For 9 films with (100) faces, the electron affinity, minimum direct gap and ionisation energy listed in the table are results of calculations carried out with SIESTA at the PBEsol level. Before these calculations, all structures were relaxed using PBE.

<table>
<tr><th>crystal</th><th>crystal structure</th><th>film</th><th>electron affinity (eV)</th><th>minimum direct gap (eV)</th><th>ionisation energy (eV)</th></tr>
<tr><td>LaAgSO(100)</td><td>P4/nmm</td><td>4.1 Å</td><td>3.1</td><td>1.59</td><td>4.7</td></tr>
<tr><td>Si2C(100)</td><td>Imm2</td><td>6.5 Å</td><td>4.8</td><td>0.47</td><td>5.1</td></tr>
<tr><td>Ge4Se5S3(100)</td><td>C2</td><td>15.3 Å</td><td>4.3</td><td>1.35</td><td>5.7</td></tr>
<tr><td>KLaHf2O6(100)</td><td>Imm2</td><td>11.7 Å</td><td>2.2</td><td>3.66</td><td>5.8</td></tr>
<tr><td>LiAgF2(100)</td><td>Pmn2_1</td><td>4.7 Å</td><td>4.1</td><td>2.15</td><td>5.8</td></tr>
<tr><td>ZnSnO3(100)</td><td>C2/m</td><td>6.3 Å</td><td>5.7</td><td>0.53</td><td>6.2</td></tr>
<tr><td>TaNbO5(100)</td><td>Pmn2_1</td><td>3.9 Å</td><td>4.0</td><td>2.69</td><td>6.6</td></tr>
<tr><td>TiSiO4(100)</td><td>Cmmm</td><td>12.6 Å</td><td>6.3</td><td>1.28</td><td>7.6</td></tr>
<tr><td>ZrGeO4(100)</td><td>I-4m2</td><td>3.9 Å</td><td>4.6</td><td>3.18</td><td>7.7</td></tr>
</table>

Taken together, the entries show the minimum direct gap falling as the electron affinity grows in most cases, so that a larger electron affinity mostly goes with a smaller minimum direct gap. One departure from the trend concerns ZrGeO4(100) and LaAgSO(100). Although the electron affinity of ZrGeO4(100) is larger, at 4.6 eV compared with 3.1 eV, its minimum direct gap is larger, 3.18 eV against 1.59 eV. The minimum direct gap spans the range from 0.47 eV for Si2C(100) to 3.66 eV for KLaHf2O6(100).